**Ionisation energy and band gap for a set of sheets that contain selenium**

Below you will find 6 sheets that contain selenium with their ionisation energy and band gap, all of them computed with LDA in SIESTA. The crystal structures were relaxed beforehand with a different method, rev-vdW-DF2.

\begin{tabular}{lrrr}
\hline
crystal & form & ionisation energy (eV) & band gap (eV) \\
\hline
MoSe2 & 2 layers & 5.5 & 1.196 \\
W2Te3Se & 2 layers & 4.8 & 0.959 \\
GeSe & 4 layers & 4.8 & 0.857 \\
SnSe & 2 layers & 4.6 & 0.814 \\
MnGeP2Se6 & single layer & 5.2 & 0.726 \\
Sb2Se3 & 2 layers & 5.3 & 0.715 \\
\hline
\end{tabular}

In this table, the ionisation energy and the band gap are not related in any clear way.